# Table of surface energy and density of states near the Fermi level for films that contain nickel

The table lists surface energy and density of states near the Fermi level for 7 films that contain nickel, calculated at the PBE level with VASP.

```
crystal       crystal structure    film  surface energy (J/m²)  DOS within 0.2 eV of the Fermi level (states/eV per atom)
VNi2(100)                  Immm   3.8 Å                    2.5                                                       1.57
Fe2CoNi(100)             I4/mmm   7.3 Å                    2.4                                                       1.23
FeNi(010)                  Cmmm  16.1 Å                    2.2                                                       0.82
TaNi2(110)               I4/mmm   9.0 Å                    2.1                                                       0.63
Nb3ZnNi(110)               I4mm   7.0 Å                    1.9                                                       1.03
NiSi(010)                  Pmmn  14.7 Å                    1.6                                                       0.33
NiPdSi2(100)             Pmn2_1  10.1 Å                    1.5                                                       0.39
```

The surface energies span 1.5 J/m² (NiPdSi2(100)) to 2.5 J/m² (VNi2(100)). In general, the density of states near the Fermi level is higher where the surface energy is higher. Compare FeNi(010) with Nb3ZnNi(110): the surface energy is 2.2 J/m² against 1.9 J/m², while the density of states near the Fermi level is 0.82 states/eV per atom against 1.03 states/eV per atom, so the density of states near the Fermi level of FeNi(010) is lower despite its higher surface energy.